The table below lists the formation energy, mean nearest-neighbour distance and elastic constant C12 of 11 crystals of space group P-3m1 that contain selenium, all calculated with MACE-MPA-0 in MACE.

| crystal | formation energy (eV/atom) | mean nearest-neighbour distance (Å) | C12 (GPa) |
|---|---|---|---|
| VMoSe2 | -0.19 | 2.54 | 55.01 |
| CrPtSe2 | -0.16 | 2.67 | 114.19 |
| CrAuSe2 | -0.13 | 2.68 | 84.78 |
| NaAu3Se2 | -0.29 | 2.68 | 23.33 |
| AlAuSe2 | -0.27 | 2.68 | 70.66 |
| Mg2Cd4Se3S3 | -0.77 | 2.75 | 44.73 |
| Zn3Te2Se | -0.27 | 2.78 | 39.50 |
| Sn6SeS5 | -0.41 | 2.94 | 37.10 |
| Sn3SeS2 | -0.41 | 2.95 | 34.99 |
| SnPb2Se3 | -0.53 | 3.07 | 26.43 |
| Sr2CaSe3 | -2.06 | 3.08 | 24.07 |

The elastic constant C12 is highest for CrPtSe2 (114.19 GPa) and lowest for NaAu3Se2 (23.33 GPa). The formation energy tends to follow the elastic constant C12, being higher for most crystals whose elastic constant C12 is higher. A counterexample is Mg2Cd4Se3S3, whose elastic constant C12 (44.73 GPa) is higher than that of NaAu3Se2 (23.33 GPa) but whose formation energy (-0.77 eV/atom) is lower than the value for NaAu3Se2 (-0.29 eV/atom).